We use VASP 6.6.1 with PBE+U to calculate the net spin moment per atom and lattice parameter a of 7 crystals of space group I-43m that contain aluminium. The table shows the results. We do not calculate the mean atomic mass. We take it from the formula of each crystal.

```
crystal	mean atomic mass (u)	net moment per atom (μB)	a (Å)
GdAl12Pb16	130.90	0.26	11.52
EuAl12Tl16	129.17	0.26	11.44
Gd3Al2Sb3P6	76.92	1.62	11.40
EuMg16Al12	29.81	0.25	10.58
Li16EuAl12	20.23	0.25	10.18
Mn3Al4O6F6	25.41	0.79	8.41
Eu3Al4Ni4	72.60	1.94	7.54
```

Most crystals follow one pattern here: the larger the lattice parameter a, the higher the mean atomic mass. The trend breaks for Li16EuAl12 and Eu3Al4Ni4. Although the lattice parameter a of Li16EuAl12 is larger (10.18 Å, compared with 7.54 Å for Eu3Al4Ni4), the mean atomic mass of Li16EuAl12 is lower (20.23 u, compared with 72.60 u).